## Calculated lattice parameter a and density of crystals of space group Fd-3m that contain sulfur

This table gives the lattice parameter a and density of 6 crystals of space group Fd-3m that contain sulfur. The values come from r2SCAN calculations run in VASP 6.6.1. The mean atomic mass was taken from the formula, not from the calculations.

\begin{tabular}{lrrr}
\hline
crystal & a (Å) & mean atomic mass (u) & density (g/cm³) \\
\hline
Co3S4 & 9.25 & 44 & 5.115 \\
HfS2 & 10.33 & 81 & 5.851 \\
SiS2 & 9.66 & 31 & 1.358 \\
WS2 & 9.45 & 83 & 7.796 \\
ZrS2 & 10.46 & 52 & 3.608 \\
TiS2 & 9.81 & 37 & 3.151 \\
\hline
\end{tabular}

The largest value of the lattice parameter a is 10.46 Å, for ZrS2. The smallest is 9.25 Å, for Co3S4. No clear link between the lattice parameter a and the density appears in these data. Consider the series TiS2 9.81 Å, ZrS2 10.46 Å, HfS2 10.33 Å. One element moves down its group, but the lattice parameter a shows no steady trend.